A table of crystals of space group R-3m and their Debye temperature, minimum optical phonon frequency and elastic constant C13

Here are 12 crystals of space group R-3m with their Debye temperature, minimum optical phonon frequency and elastic constant C13. None of these numbers were measured. They come from PET-OMat-S calculations run in UPET 0.3.1.

| crystal | elastic Debye temperature (K) | min. optical phonon at Γ (cm⁻¹) | C13 (GPa) |
|---|---|---|---|
| SrLi2Ga | 196.90 | 77.1 | 5.8 |
| TlBiTe2 | 134.70 | 34.4 | 20.8 |
| La2Al3Fe | 319.67 | 91.0 | 47.7 |
| VAgTe2 | 125.50 | 48.9 | 51.9 |
| La2Ag17 | 181.09 | 32.0 | 54.5 |
| Al3Co2 | 475.99 | 86.0 | 65.7 |
| GaAuO2 | 339.51 | 95.7 | 92.2 |
| Mn2Ni3O5 | 574.10 | 93.0 | 104.6 |
| Sc2CN | 646.42 | 196.6 | 105.0 |
| HfTaSi2 | 271.62 | 112.3 | 133.3 |
| Nb2AgRu3 | 365.28 | −85.2 | 139.1 |
| Zr5CN4 | 629.61 | 98.0 | 153.9 |

Zr5CN4 has the highest elastic constant C13 in the table, at 153.9 GPa. SrLi2Ga has the lowest, at 5.8 GPa. In most cases, the crystal with the higher elastic constant C13 also has the higher Debye temperature. Not every crystal fits. HfTaSi2 has a higher elastic constant C13 than Al3Co2, 133.3 GPa against 65.7 GPa. Yet its Debye temperature is lower, 271.62 K against 475.99 K.

Not every frequency in the table is a real one. The negative entries are imaginary frequencies. They signal that the structure is not stable in this arrangement.